## Crystals that contain samarium: net spin moment per atom and density of states near the Fermi level

What follows is a table of net spin moment per atom and density of states near the Fermi level for 9 crystals that contain samarium, computed with PBEsol in FLEUR. The structures were not relaxed with the same method. That step had been done with PBE beforehand. Only the mean atomic mass is not a calculated value here. It is taken from the formula of each crystal.

```
crystal	net moment per atom (μB)	mean atomic mass (u)	DOS within 0.2 eV of the Fermi level (states/eV per atom)
SmO (rock salt)	2.9	83	3.677
SmY2ClO4 (P4/mmm)	0.6	53	0.747
LaSm (R-3m)	3.3	145	5.023
LiSmHg2 (Heusler)	1.5	140	2.755
SmGa2Pd2 (I4/mmm)	1.2	101	2.336
SmAl2Pd2 (I4/mmm)	1.2	83	2.414
CaSm (R-3m)	3.3	95	5.015
SmCuBiO4 (I4mm)	0.7	70	0.869
SmZn2Pd2 (I4/mmm)	1.2	99	2.208
```

There is a tendency for a larger net spin moment per atom to go with a higher density of states near the Fermi level. It is a tendency, not a strict rule.